Calculated volume per atom and net spin moment per atom for crystals of four elements

The table below lists the volume per atom and net spin moment per atom of 9 crystals of four elements, all calculated with PBE in VASP.

| crystal | volume per atom (Å³) | net moment per atom (μB) |
|---|---|---|
| ZrTi2Cr2N5 (R3m) | 9.8 | 0.43 |
| CrCuGe2O6 (R3) | 10.2 | 0.30 |
| Fe3CoNiPd (P4mm) | 12.4 | 1.88 |
| Zn2FeRu3Si2 (I4mm) | 13.0 | 0.27 |
| Mn16Cr6SiGe6 (Fm-3m) | 13.4 | 0.46 |
| Zn2CdCuO4 (Amm2) | 14.0 | 0.11 |
| Fe2Au2Rh3P (Pbam) | 14.6 | 0.86 |
| Cr8PdSi2Sb4 (I-42m) | 15.3 | 0.73 |
| Ce2Al2SiGe (Imm2) | 21.9 | 0.31 |

A first guess might be that net spin moment per atom and volume per atom go together, but in this table they show no clear relation. Among these crystals, Ce2Al2SiGe has the largest volume per atom (21.9 Å³). The smallest value, 9.8 Å³, is found for ZrTi2Cr2N5.

Whether all of these crystals can be made is not something these calculations show. Some of them exist only on paper.